Here we look at 12 crystals of space group R-3m. The table shows their density, mean nearest-neighbour distance and effective electron mass. We calculated these values with PBEsol, using VASP 6.6.1. The mean atomic mass was not computed by the program. It is simply worked out from the formula.

```
crystal     mean atomic mass (u)  density (g/cm³)  mean nearest-neighbour distance (Å)  electron mass (mₑ)
AlCuS2                     38.66             3.52                                2.191                0.38
Mg8TeSe4S3                 45.88             3.84                                2.681                0.29
Li5Cl2F3                   16.26             2.40                                2.197                0.72
Sr2Ga2HgO6                 55.57             5.65                                1.953                0.21
Mg8Te3Se4S                 57.82             4.37                                2.769                0.25
Mg3Zn4CdO8                 35.93             5.92                                2.128                0.22
Cs2ZnS2O6                  44.66             4.49                                1.875                0.52
Sn2SO3                     52.91             5.33                                2.183                0.29
CdPbS2                     95.93             7.06                                2.780                0.23
KLiI2O8                    35.65             3.71                                1.904                0.54
Ba2Al2HgO6                 56.84             5.71                                1.947                0.25
ScTlS2                     78.36             5.84                                2.718                0.88
```

The density is highest for CdPbS2. Its value is 7.06 g/cm³. The density is lowest for Li5Cl2F3. Its value is 2.40 g/cm³. A pattern appears when we sort by density. As the density becomes higher, the mean atomic mass mostly becomes higher. Some crystals may break the pattern. Not every crystal follows this trend. Compare Mg3Zn4CdO8 with Mg8Te3Se4S. Mg3Zn4CdO8 has the higher density of the two, 5.92 g/cm³ against 4.37 g/cm³. Yet its mean atomic mass is lower, 35.93 u against 57.82 u. Why is Mg8Te3Se4S less dense than Mg3Zn4CdO8? Its atoms are heavier, so that is not the answer. The answer is space. Each atom of Mg8Te3Se4S has 22.0 Å³, while each atom of Mg3Zn4CdO8 has 10.1 Å³. Density is mean atomic mass over volume per atom, and here the volume wins. Compare Mg3Zn4CdO8 and ScTlS2. Their density is almost the same, 5.92 g/cm³ and 5.84 g/cm³. Their mean atomic mass is clearly different, 35.93 u and 78.36 u.